### Crystals that contain iridium: Debye temperature, elastic constant C12, density and elastic constant C11

For 11 crystals that contain iridium, the table gives the Debye temperature, elastic constant C12, density and elastic constant C11 as calculated with PBEsol in the unnamed plane-wave code.

| crystal | structure | elastic Debye temperature (K) | C12 (GPa) | density (g/cm³) | C11 (GPa) |
|---|---|---|---|---|---|
| Nb3Ir | Pm-3n | 395.66 | 133.93 | 11.70 | 450.59 |
| AlIr7 | Fm-3m | 438.51 | 249.57 | 20.41 | 552.95 |
| Zr3Al3PdIr2 | P-62m | 319.48 | 104.97 | 9.13 | 256.92 |
| Al3NiRhIr | P4mm | 437.91 | 146.59 | 9.43 | 304.85 |
| NiIrRu2 | P3m1 | 459.61 | 200.44 | 14.56 | 574.51 |
| Co3IrSi4 | R3 | 515.32 | 174.41 | 8.85 | 381.94 |
| HfMnIrGe | F-43m | 320.41 | 160.07 | 14.37 | 354.45 |
| AlIr2W | P4/mmm | 432.19 | 126.50 | 17.61 | 593.97 |
| Al2PtIr | P4/mmm | 366.32 | 108.89 | 13.19 | 392.98 |
| IrSn2 | fluorite | 218.95 | 101.41 | 11.16 | 183.08 |
| Cu2AgIr | P3m1 | 317.43 | 173.84 | 13.12 | 335.21 |

Of all crystals listed, AlIr2W shows the highest elastic constant C11, at 593.97 GPa, while IrSn2 shows the lowest, at 183.08 GPa. The elastic constant C11 mostly increases along with the density: a higher density usually comes with a higher elastic constant C11. Compared with Nb3Ir, HfMnIrGe has a higher density (14.37 g/cm³ against 11.70 g/cm³) but a lower elastic constant C11 (354.45 GPa against 450.59 GPa), contrary to the trend. The elastic constant C11 separates NiIrRu2 (574.51 GPa) clearly from HfMnIrGe (354.45 GPa), even though their values of density are nearly equal at 14.56 g/cm³ and 14.37 g/cm³.